Listed below are the calculated net spin moment per atom and formation energy of 10 crystals of space group P-6m2. The calculations were done with PBE in SIESTA. The column with the mean atomic mass contains no calculated values. These follow from the formula of each crystal.

| crystal | net moment per atom (μB) | formation energy (eV/atom) | mean atomic mass (u) |
|---|---|---|---|
| Nb3CrC2N2 | 0.27 | -0.660 | 47.84 |
| Mn3Al3Co2 | 1.37 | -0.221 | 45.45 |
| Mn3Al3Rh2 | 1.38 | -0.355 | 56.45 |
| CoPtSeS | 0.27 | -0.027 | 91.26 |
| NiCuIr2 | 0.43 | 0.099 | 126.67 |
| LiFe6P4 | 0.64 | -0.486 | 42.36 |
| TaNiN2 | 0.21 | -0.399 | 66.91 |
| HfVNi6 | 0.09 | -0.340 | 72.70 |
| Co5Pd3 | 1.20 | 0.072 | 76.74 |
| Mn3Al3Ir2 | 1.28 | -0.398 | 78.78 |

Of all entries, Mn3Al3Rh2 shows the largest net spin moment per atom, at 1.38 μB, while HfVNi6 shows the smallest net spin moment per atom, at 0.09 μB. For these crystals, the net spin moment per atom and the mean atomic mass appear to vary independently of each other. If the table is split into the 3 crystals that contain aluminium and the others, the mean net spin moment per atom is 1.34 μB for the first group and 0.44 μB for the second.